**Results for crystals of space group P-4m2: density and volume per atom**

Here the calculated density and volume per atom are shown for 7 crystals of space group P-4m2. The values come from PBEsol calculations carried out in VASP 6.6.1. The mean atomic mass follows from the formula of each crystal, so it is known before any calculation is run.

```
crystal     density (g/cm³)  mean atomic mass (u)  volume per atom (Å³)
FePd3Pt4              16.59                144.43                 14.46
MgPbS2                 4.36                 73.91                 28.14
CdSnSb2                5.75                118.66                 34.27
CdSnAs2                5.64                 95.24                 28.02
Nb6InPt               10.30                108.42                 17.49
YNbSe4                 5.83                 82.95                 23.61
Al2Co2NiCu             5.88                 49.01                 13.85
```

Of the crystals in the table, CdSnSb2 has the largest volume per atom, at 34.27 Å³, and Al2Co2NiCu has the smallest, at 13.85 Å³. In this table, a higher density mostly goes along with a smaller volume per atom. This does not hold for FePd3Pt4 and Al2Co2NiCu. Although FePd3Pt4 has the higher density of the two (16.59 g/cm³ against 5.88 g/cm³), its volume per atom is larger, at 14.46 Å³ against 13.85 Å³. Density depends on the mean atomic mass and the volume per atom, and for FePd3Pt4 the first of these decides the outcome. Its atoms weigh 144.43 u on average, compared with 49.01 u for Al2Co2NiCu, which makes FePd3Pt4 the denser crystal despite its larger volume per atom. The crystals YNbSe4 and Al2Co2NiCu have nearly the same density, 5.83 g/cm³ and 5.88 g/cm³, but clearly different values of the volume per atom, 23.61 Å³ and 13.85 Å³.